The table below lists the densities of states near the Fermi level of 8 crystals that contain nickel, which we calculate with PBEsol in FLEUR MaX-R8.1. For the structures, we rely on a prior relaxation with PBE. Unlike the other values, the mean atomic mass follows from the formula and requires no calculation.

| crystal | DOS within 0.2 eV of the Fermi level (states/eV per atom) | mean atomic mass (u) |
|---|---|---|
| ZrNi2 (cubic Laves) | 1.02 | 69.5 |
| TiNi3Cu3W (Pmm2) | 0.86 | 74.8 |
| NiCuAgSn (Pmn2_1) | 0.44 | 87.2 |
| Ni3S2 (R32) | 0.42 | 48.0 |
| Co3NiSi4 (R3) | 0.40 | 43.5 |
| GaNi2As (Pmc2_1) | 0.38 | 65.5 |
| Ni2SiGe (Pmm2) | 0.32 | 54.5 |
| Al3Ni2 (P-3m1) | 0.28 | 39.7 |

The density of states near the Fermi level ranges from 0.28 states/eV per atom for Al3Ni2 to 1.02 states/eV per atom for ZrNi2. On the whole, the mean atomic mass rises with the density of states near the Fermi level, with some exceptions. Compared with NiCuAgSn, ZrNi2 has a higher density of states near the Fermi level, 1.02 states/eV per atom against 0.44 states/eV per atom, but a mean atomic mass that is lower, 69.5 u against 87.2 u. Ni3S2 and GaNi2As form a further exception: Ni3S2 has the higher density of states near the Fermi level (0.42 states/eV per atom against 0.38 states/eV per atom), yet its mean atomic mass of 48.0 u is lower than the 65.5 u of GaNi2As.